For 13 films with (11-20) faces that contain germanium, the band gap, electron affinity and surface energy relative to the bulk and H2 were calculated with PBEsol, using GPAW. The table collects the results.

| crystal | crystal structure | film | band gap (eV) | electron affinity (eV) | surface energy against bulk and H2 (J/m²) |
|---|---|---|---|---|---|
| SiGeSn2(11-20) | R3m | 8.5 Å, H-capped | 0.69 | 3.817 | 0.162 |
| Si5Ge(11-20) | P3m1 | 7.8 Å, H-capped | 1.11 | 3.560 | 0.192 |
| Ge3Sn(11-20) | P3m1 | 8.3 Å, H-capped | 1.11 | 3.512 | 0.347 |
| Ge2Sn(11-20) | P3m1 | 4.2 Å, H-capped | 1.58 | 3.310 | 0.366 |
| Si3Ge(11-20) | R3m | 9.7 Å, H-capped | 0.93 | 3.654 | 0.220 |
| SiGe(11-20) | R-3m | 7.9 Å, H-capped | 1.11 | 3.445 | 0.249 |
| GeSn(11-20) | wurtzite | 8.6 Å, H-capped | 1.14 | 3.539 | 0.427 |
| Ge(11-20) | R-3 | 11.1 Å, H-capped | 0.29 | 3.951 | 0.498 |
| SiGe4Sn(11-20) | P3m1 | 8.2 Å, H-capped | 0.93 | 3.561 | 0.286 |
| SiGe3(11-20) | R3m | 7.9 Å, H-capped | 1.11 | 3.374 | 0.316 |
| Si2Ge(11-20) | P3m1 | 3.9 Å, H-capped | 2.05 | 2.952 | 0.216 |
| Si3GeSn2(11-20) | P3m1 | 8.2 Å, H-capped | 0.95 | 3.570 | 0.068 |
| SiGe2Sn(11-20) | R3m | 4.1 Å, H-capped | 1.83 | 3.117 | 0.274 |

There is a tendency for the band gap to be smaller in crystals whose electron affinity is larger. GeSn(11-20) and SiGe3(11-20) go against the tendency. With 3.539 eV against 3.374 eV, the electron affinity of GeSn(11-20) is larger, while its band gap, 1.14 eV, is larger than that of SiGe3(11-20), 1.11 eV. Of all entries, Ge(11-20) shows the largest electron affinity and Si2Ge(11-20) the smallest electron affinity.